The volume per atom and density of 11 crystals that contain selenium were calculated with SevenNet-0 in SevenNet 0.13.0 and are gathered in the table that follows. Mean atomic masses are listed for reference. They follow from the formulas rather than from the calculations.

```
crystal     structure  volume per atom (Å³)  mean atomic mass (u)  density (g/cm³)
Zn2SeS           P3m1                  21.9                  60.4              4.6
Zn2SeS         Pmc2_1                  21.9                  60.4              4.6
CuSe        NiAs type                  16.9                  71.3              7.0
PdSeS           P2_13                  18.7                  72.5              6.4
Ga2GeSe         I-42d                  24.6                  72.8              4.9
KNbSe3            R3m                  28.3                  73.8              4.3
Cd2SeS            R3m                  28.1                  84.0              5.0
SmAsSe         P4/nmm                  23.7                 101.4              7.1
Ag6BiSbSe6         R3                  26.0                 103.7              6.6
Pb4SeS3          Imma                  27.9                 125.5              7.5
Pb5Te3Se2        C2/m                  33.3                 157.7              7.9
```

Sorting the table by volume per atom shows the mean atomic mass changing in the same direction in most cases, if not in all. Among the crystals that break the pattern are KNbSe3 and Ag6BiSbSe6, where a larger volume per atom for KNbSe3 (28.3 Å³ against 26.0 Å³) goes with a lower mean atomic mass (73.8 u against 103.7 u).